The table below lists the density of states near the Fermi level and Fermi velocity of 6 crystals that contain platinum, calculated with PBEsol in the unnamed plane-wave code. Geometries were taken from a previous relaxation with PBE.

```
crystal	structure	DOS within 0.2 eV of the Fermi level (states/eV per atom)	mean Fermi velocity (×10⁵ m/s)
In2PdPt	C2/m	0.368	8.0
Mg2PdPt	C2/m	0.404	7.2
Hg2PdPt	C2/m	0.415	6.9
Cd2PdPt	C2/m	0.475	6.3
CuPt2	I4/mmm	1.216	3.5
MnCo2Pt	Pmm2	1.419	2.0
```

Ranking by density of states near the Fermi level gives the same sequence as ranking by Fermi velocity, only reversed, for every crystal in the table. Of all entries, In2PdPt has the highest Fermi velocity, at 8.0 ×10⁵ m/s, while MnCo2Pt has the lowest Fermi velocity, at 2.0 ×10⁵ m/s.